**Crystals with the zinc-blende structure: band gaps**

For 10 crystals with the zinc-blende structure, the table gives band gaps. Everything in it was computed with r2SCAN in VASP. Before these calculations, the structures had been relaxed with PBEsol, which is another method. The values for mean atomic mass follow from the formula alone and weren't calculated.

| crystal | band gap (eV) | mean atomic mass (u) |
|---|---|---|
| AlSb | 1.49 | 74.4 |
| HfN | 0.00 | 96.2 |
| GdO | 0.41 | 86.6 |
| CdS | 1.60 | 72.2 |
| IrSi | 0.00 | 110.2 |
| SiSn | 0.79 | 73.4 |
| AlN | 3.92 | 20.5 |
| InN | 0.00 | 64.4 |
| AlAs | 1.81 | 51.0 |
| AlP | 1.92 | 29.0 |

Going down the group in AlN 3.92 eV, AlP 1.92 eV, AlAs 1.81 eV, AlSb 1.49 eV, the band gap falls with each step. There is a general tendency for the mean atomic mass to be lower where the band gap is larger, with some exceptions. AlSb and InN go against it. The band gap of AlSb is larger than that of InN (1.49 eV and 0.00 eV), but the mean atomic mass of AlSb is higher: 74.4 u compared with 64.4 u. The mean band gap is 2.29 eV among the 4 crystals that contain aluminium and 0.47 eV among the remaining ones.